### Overview of point defects in crystals that contain gallium with calculated outward shift of the neighbours, defect formation energy, maximum gap near the Fermi level and maximum shift of a host atom

The table lists the outward shift of the neighbours, defect formation energy, maximum gap near the Fermi level and maximum shift of a host atom of 8 point defects in crystals that contain gallium, calculated with r2SCAN in the unnamed code.

| crystal | crystal structure | defect | mean outward shift of neighbours (Å) | defect formation energy (eV) | max. gap near the Fermi level (eV) | max. shift of a host atom (Å) |
|---|---|---|---|---|---|---|
| Ga3AsN2 | Cmc2_1 | As vacancy, cell of 35 atoms | -0.18 | 3.501 | 1.39 | 0.482 |
| GaInS3 | R3c | Ga-on-In antisite, cell of 40 atoms | -0.10 | 0.356 | 0.76 | 0.135 |
| Ga3InO6 | Cm | O vacancy (site 1 of 6), cell of 29 atoms | -0.06 | 4.633 | 2.38 | 0.234 |
| AlGaO3 | R3c | Al-on-Ga antisite, cell of 40 atoms | -0.05 | -3.033 | 4.93 | 0.066 |
| ZnGaAgSe3 | Cm | Ga-on-Ag antisite, cell of 36 atoms | 0.00 | 0.930 | 0.92 | 0.333 |
| Ga3PO7 | R3m | O vacancy (3-fold site), cell of 32 atoms | 0.03 | 5.038 | 3.35 | 0.693 |
| Sc3GaO6 | R-3 | Sc-on-Ga antisite, cell of 40 atoms | 0.07 | -4.451 | 4.76 | 0.083 |
| ZnGa2O4 | spinel | Ga vacancy, cell of 27 atoms | 0.18 | 9.670 | 2.32 | 0.210 |

The table shows a tendency for the maximum shift of a host atom to increase along with the defect formation energy. The tendency does not hold between the Ga vacancy in ZnGa2O4 and the As vacancy in Ga3AsN2: the defect formation energy is 9.670 eV for the Ga vacancy in ZnGa2O4 and 3.501 eV for the As vacancy in Ga3AsN2, but the maximum shift of a host atom is 0.210 Å for the Ga vacancy in ZnGa2O4 and 0.482 Å for the As vacancy in Ga3AsN2, so the Ga vacancy in ZnGa2O4 has the smaller maximum shift of a host atom. The largest maximum shift of a host atom belongs to the O vacancy in Ga3PO7 (0.693 Å), the smallest to the Al-on-Ga antisite in AlGaO3 (0.066 Å). The report treats the defects as neutral and takes the pure elements as the source and sink of exchanged atoms.